## Calculation of maximum atomic spin moment and density of states near the Fermi level for films with (11-20) faces

The table lists the maximum atomic spin moment and density of states near the Fermi level of 8 films with (11-20) faces, as calculated with PW91 in SIESTA. The crystal structures had been relaxed with PBEsol before these calculations were made.

```
crystal	crystal structure	film	max. spin moment of an atom (μB)	DOS within 0.2 eV of the Fermi level (states/eV per atom)
Fe2TeSe(11-20)	P-6m2	3.9 Å	2.18	1.42
InCo3Ni3Pd2(11-20)	–	8 Å, In at the surface	1.90	1.22
Co3Ni3Pd2Pt(11-20)	–	8 Å, Pt at the surface	2.05	1.22
CoNiPd(11-20)	–	8 Å, Pd at the surface	2.04	1.16
FeCo3Ni3Pd2(11-20)	–	8 Å, Fe at the surface	3.31	1.14
FeMo2(11-20)	CdI2 type	6.5 Å	2.65	0.97
Fe2Ni2AsP(11-20)	R-3m	7.4 Å	2.50	0.57
MnPdTe2(11-20)	P-3m1	8.3 Å	3.84	0.47
```

- The density of states near the Fermi level ranges from 0.47 states/eV per atom for MnPdTe2(11-20) to 1.42 states/eV per atom for Fe2TeSe(11-20).
- A tendency is seen for the maximum atomic spin moment to fall as the density of states near the Fermi level rises: a higher density of states near the Fermi level mostly goes with a smaller maximum atomic spin moment.
- An exception is found in Fe2TeSe(11-20) and CoNiPd(11-20): the density of states near the Fermi level of Fe2TeSe(11-20) is higher (1.42 states/eV per atom against 1.16 states/eV per atom), yet its maximum atomic spin moment is larger (2.18 μB against 2.04 μB).
- The density of states near the Fermi level of CoNiPd(11-20), 1.16 states/eV per atom, is close to that of FeCo3Ni3Pd2(11-20), 1.14 states/eV per atom. The maximum atomic spin moment, however, is 2.04 μB for CoNiPd(11-20) and 3.31 μB for FeCo3Ni3Pd2(11-20).
- The mean density of states near the Fermi level is 1.19 states/eV per atom for the 4 crystals that contain cobalt and 0.86 states/eV per atom for all others.